This table holds change in volume per atom, distance to the site's neighbours and substitution energy of 13 arsenic-doped crystals. Each value is an r2SCAN result from VASP.

\begin{tabular}{lrrrrr}
\hline
crystal & crystal structure & defect & change in volume (\%) & mean distance to neighbours (Å) & substitution energy (eV) \\
\hline
CdPt3 & Cu3Au type & As-doped, cell of 32 atoms & -0.465 & 2.81 & 0.640 \\
TiRuTe & half-Heusler & As-doped, cell of 24 atoms & -1.283 & 2.59 & 0.411 \\
Sr3LaSi8 & R32 & As-doped, cell of 24 atoms & 1.255 & 2.57 & -0.309 \\
Pd2Si & antifluorite & As-doped, cell of 24 atoms & 1.293 & 2.52 & 0.958 \\
MgZnTe2 & P-4m2 & As-doped, cell of 32 atoms & -1.477 & 2.49 & 1.796 \\
Si3Ge2 & Cm & As-doped, cell of 30 atoms & 0.283 & 2.46 & 0.631 \\
Si3Ge & P3m1 & As-doped, cell of 36 atoms & 0.223 & 2.46 & 0.636 \\
SiGe3O8 & Cmmm & As-doped, cell of 24 atoms & 28.829 & 2.42 & 8.562 \\
Zn3CdTeS3 & P3m1 & As-doped, cell of 32 atoms & -2.078 & 2.40 & 0.747 \\
Si3Ge2C & P3m1 & As-doped, cell of 24 atoms & 0.316 & 2.36 & -0.146 \\
Au2P3 & C2/m & As-doped, cell of 30 atoms & 0.806 & 2.35 & 0.109 \\
Ti2CN & I4\_1/amd & As-doped, cell of 32 atoms & 4.844 & 2.34 & 5.357 \\
ZnN2O6 & Pa-3 & As-doped, cell of 36 atoms & 3.743 & 1.64 & -1.974 \\
\hline
\end{tabular}

As-doped SiGe3O8 has the highest substitution energy in the table, 8.562 eV. As-doped ZnN2O6 has the lowest, −1.974 eV. In this table, distance to the site's neighbours and substitution energy show no clear relation. The distance to the site's neighbours of As-doped Si3Ge2C (2.36 Å) hardly differs from that of As-doped Ti2CN (2.34 Å). Their substitution energy, at −0.146 eV and 5.357 eV, differs a good deal. The defects are neutral. Their energies refer to atoms exchanged with the pure elements.